Unnamed-code calculations with r2SCAN provided the Drude plasma energy and lattice parameter a of the 8 crystals with the Heusler structure that contain tungsten in the table.

| crystal | Drude plasma energy (eV) | a (Å) |
|---|---|---|
| TaW2Mo | 7.2 | 6.3820 |
| TaNbW2 | 8.0 | 6.4535 |
| PtWGe2 | 5.1 | 6.2242 |
| TiTa2W | 7.5 | 6.4882 |
| AlRu2W | 4.0 | 6.0907 |
| Ta2WMo | 7.9 | 6.4422 |
| TiTaW2 | 8.2 | 6.3962 |
| IrWGe2 | 5.7 | 6.1551 |

In general, the Drude plasma energy is higher where the lattice parameter a is larger. Although TiTa2W has a larger lattice parameter a than TiTaW2 (6.4882 Å and 6.3962 Å), its Drude plasma energy of 7.5 eV is lower than the 8.2 eV of TiTaW2. The 5 crystals in the table that contain tantalum differ in mean Drude plasma energy from the others: 7.8 eV compared with 4.9 eV.